## Formation energy, mean nearest-neighbour distance and density for a set of crystals of two elements

For this report I calculated the formation energy, mean nearest-neighbour distance and density of 12 crystals of two elements, using MACE-MPA-0 in MACE, and the results are gathered in the table below. The column for mean atomic mass follows from the formula alone and did not need any calculation.

| crystal | structure | formation energy (eV/atom) | mean nearest-neighbour distance (Å) | mean atomic mass (u) | density (g/cm³) |
|---|---|---|---|---|---|
| YbC6 | P6_3/mmc | -0.19 | 1.62 | 35 | 5.783 |
| GaN | P4_2/mnm | -0.48 | 1.93 | 42 | 5.725 |
| Cr3C2 | Pnma | -0.17 | 2.00 | 36 | 6.986 |
| NbN | zinc blende | -0.77 | 2.04 | 53 | 6.839 |
| Co2Ge | P6_3/mmc | -0.10 | 2.38 | 63 | 9.041 |
| Fe3Co | Fm-3m | -0.02 | 2.48 | 57 | 7.987 |
| BeAl | WC type | 0.29 | 2.49 | 18 | 2.425 |
| InAs | Pa-3 | -0.14 | 2.66 | 95 | 5.791 |
| RhRu3 | Cu3Au type | 0.09 | 2.71 | 102 | 12.004 |
| Al5Ag | C2/m | 0.00 | 2.83 | 40 | 4.048 |
| TiNb | CsCl type | 0.08 | 2.84 | 70 | 6.640 |
| Al3Ag | I4/mmm | 0.04 | 2.87 | 47 | 4.635 |

The formation energy ranges from -0.77 eV/atom for NbN up to 0.29 eV/atom for BeAl. On the whole, crystals with a higher formation energy also have a larger mean nearest-neighbour distance, although the pattern is not perfect. One exception concerns BeAl and Al5Ag. The formation energy is higher for BeAl (0.29 eV/atom) than for Al5Ag (0.00 eV/atom), while the mean nearest-neighbour distance of BeAl, at 2.49 Å, is smaller than that of Al5Ag, at 2.83 Å. For the 3 crystals that contain aluminium, the average formation energy comes to 0.11 eV/atom, against -0.19 eV/atom for the remaining crystals.